Table of mean nearest-neighbour distance and surface energy for films that contain hafnium

The table lists the mean nearest-neighbour distance and surface energy of 6 films that contain hafnium, all calculated with SevenNet-l3i5 in SevenNet 0.13.0.

\begin{tabular}{lrrrr}
\hline
crystal & crystal structure & film & mean nearest-neighbour distance (Å) & surface energy (J/m²) \\
\hline
HfCo2Si2(100) & I4/mmm & 5.5 Å & 2.329 & 2.19 \\
Zr2Hf3C5(010) & Immm & 9.3 Å & 2.261 & 1.82 \\
Zr2HfN3(010) & Immm & 6.8 Å & 2.230 & 1.27 \\
HfMo(010) & Cmmm & 9.8 Å & 2.771 & 1.12 \\
HfTiO4(001) & P2/c & 7.6 Å & 1.955 & 1.03 \\
HfPbS3(010) & Pnma & 3.8 Å & 2.458 & 0.25 \\
\hline
\end{tabular}

The largest mean nearest-neighbour distance in the table, 2.771 Å, was found for HfMo(010). The smallest, 1.955 Å, was found for HfTiO4(001). Sorting the crystals by mean nearest-neighbour distance did not bring the surface energies into any clear order.